Computed density of states near the Fermi level, band gap, mean nearest-neighbour distance and density across crystals that contain gallium

Using HSE12s in the unnamed code, the density of states near the Fermi level, band gap, mean nearest-neighbour distance and density were calculated for 6 crystals that contain gallium, and the results are tabulated below.

| crystal | DOS within 0.2 eV of the Fermi level (states/eV per atom) | band gap (eV) | mean nearest-neighbour distance (Å) | density (g/cm³) |
|---|---|---|---|---|
| Al4GaIr5 (P4/mmm) | 0.2 | 0.000 | 2.582 | 14.23 |
| MgGa3Pt (I4mm) | 0.3 | 0.000 | 2.592 | 7.97 |
| BaGa3Pt (I4mm) | 0.4 | 0.000 | 2.729 | 8.16 |
| LaGa3Pt (I4mm) | 0.4 | 0.000 | 2.632 | 8.95 |
| SrGa3Pt (I4mm) | 0.3 | 0.000 | 2.671 | 7.91 |
| BaGa2 (P6/mmm) | 0.5 | 0.000 | 2.923 | 5.21 |

- On the whole, the mean nearest-neighbour distance falls as the density rises.
- Compare BaGa3Pt with MgGa3Pt: the density is 8.16 g/cm³ against 7.97 g/cm³, so higher for BaGa3Pt, while the mean nearest-neighbour distance of BaGa3Pt is larger, 2.729 Å against 2.592 Å.
- The density of Al4GaIr5 is the highest in the table, at 14.23 g/cm³, and that of BaGa2 the lowest, at 5.21 g/cm³.